Crystals of four elements: effective hole mass and band gap

This table lists effective hole mass and band gap for 8 crystals of four elements, all calculated with PBEsol in VASP.

```
crystal,hole mass (mₑ),band gap (eV)
Ca3HfTi2O9 (P-3m1),1.3,2.3
TaNbAl2O8 (C2),1.0,2.8
Na2LiAlH6 (Fm-3m),0.6,2.5
Li2Ga2SeS3 (C2),0.6,2.8
NaLiAg6I8 (F-43m),0.5,1.7
Y3Sc2InN6 (P3m1),0.4,0.4
La2ScAlSe6 (P4/mmm),0.4,0.4
Mg2Ge2SbAs3 (C2),0.1,0.5
```

There's a general trend here: the larger the effective hole mass, the larger the band gap, more or less. One exception is Ca3HfTi2O9 against Li2Ga2SeS3: Ca3HfTi2O9 has the larger effective hole mass (1.3 mₑ versus 0.6 mₑ), but its band gap is smaller, 2.3 eV versus 2.8 eV.